Here you find 19 crystals of space group Pm that contain sulfur with their lattice parameter b and lattice parameter a, each calculated with optB88-vdW in CP2K.

```
crystal       b (Å)   a (Å)
Pb4TeSeS2      4.42  4.5018
GeSnSeS        4.00  4.5999
Ge2Sn2TeSe2S   4.10  4.8436
ReWS4          3.22  5.6744
HfWMo2Se3S5    3.32  5.7950
NbMoSe2S2      3.36  5.8178
W2Mo2Te5S3     3.45  5.9209
Hf2WMoSe3S5    3.38  5.9484
NbGaSe2S2      3.59  5.9760
W4Te3Se2S3     3.34  6.0079
HfSnSe2S2      3.73  6.0610
HfTaSe2S2      3.55  6.0655
Hf3WSe3S5      3.48  6.0715
Ba2C2S2IN2Cl   4.66  6.1429
Re3SnSe2S6     3.24  6.1909
HfSn3SeS7      3.73  6.5137
PtSn3Se3S5     3.77  6.5368
TiSn3Se3S5     3.74  6.5773
HfSn3Se3S5     3.77  6.6133
```

The lattice parameter a is largest for HfSn3Se3S5, at 6.6133 Å, and smallest for Pb4TeSeS2, at 4.5018 Å. The lattice parameter b goes up and down with no clear dependence on the lattice parameter a. HfSnSe2S2 (6.0610 Å) and Ba2C2S2IN2Cl (6.1429 Å) hardly differ in lattice parameter a. Their lattice parameter b values, 3.73 Å and 4.66 Å, differ clearly.